# Table of substitution energy and change in volume per atom for tin-doped crystals

The 14 tin-doped crystals in the table come with their substitution energy and change in volume per atom. These are PBE results from GPAW.

```
crystal     crystal structure                      defect  substitution energy (eV)  change in volume (%)
TiAlGa                  I-4m2  Sn-doped, cell of 24 atoms                     1.050                  2.16
HfTa2AlC2               P-6m2  Sn-doped, cell of 36 atoms                     0.592                  0.95
TiAl6W                   C2/m  Sn-doped, cell of 24 atoms                     1.339                  2.13
AlCu3                  P4/mmm  Sn-doped, cell of 32 atoms                     1.028                  1.98
NiSi2                fluorite  Sn-doped, cell of 24 atoms                     1.216                  3.50
LiBeAs                 P4/nmm  Sn-doped, cell of 24 atoms                     1.829                  2.43
AlGa4As5                  R3m  Sn-doped, cell of 40 atoms                     1.138                  2.05
Li4GaAu2Pb                R3m  Sn-doped, cell of 32 atoms                    -0.457                 -1.06
GaInTe2                  R-3m  Sn-doped, cell of 28 atoms                     0.060                  1.80
Al4C3                    R-3m  Sn-doped, cell of 28 atoms                     3.611                  2.89
GaCuI4                    I-4  Sn-doped, cell of 30 atoms                     0.888                  2.99
Ge                   P6_3/mmc  Sn-doped, cell of 32 atoms                     0.263                  1.56
B2TeS2                 I4_1md  Sn-doped, cell of 30 atoms                     1.334                  8.85
Zr2Ge2PCl                P4mm  Sn-doped, cell of 24 atoms                     0.855                  1.88
```

On the whole, the change in volume per atom is larger in crystals whose substitution energy is higher. Sn-doped TiAl6W and Sn-doped GaCuI4 go against this tendency. Sn-doped TiAl6W has the higher substitution energy (1.339 eV against 0.888 eV), but its change in volume per atom is smaller (2.13 % against 2.99 %).

We treat the defects as neutral. Defect energies refer to exchange of atoms with the pure elements.